## Lattice parameter a and density for a set of crystals of the CsCl type that contain cobalt

I run PBE calculations in VASP 6.6.1 for 8 crystals of the CsCl type that contain cobalt, and the table shows the resulting lattice parameter a and density. The mean atomic mass is not a calculated result. It follows from the formula alone.

```
crystal  a (Å)  mean atomic mass (u)  density (g/cm³)
CoSi     2.780                    44              6.7
FeCo     2.849                    57              8.3
GaCo     2.882                    64              8.9
TiCo     2.970                    53              6.7
CoCl     3.079                    47              5.4
CoSn     3.151                    89              9.4
CoBr     3.245                    69              6.7
CoPb     3.310                   133             12.2
```

The mean atomic mass and the lattice parameter a mostly go together. A higher mean atomic mass usually comes with a larger lattice parameter a. FeCo and CoCl go against this: FeCo has the higher mean atomic mass (57 u against 47 u), yet its lattice parameter a is smaller, 2.849 Å against 3.079 Å. The lattice parameter a ranges from 2.780 Å for CoSi up to 3.310 Å for CoPb.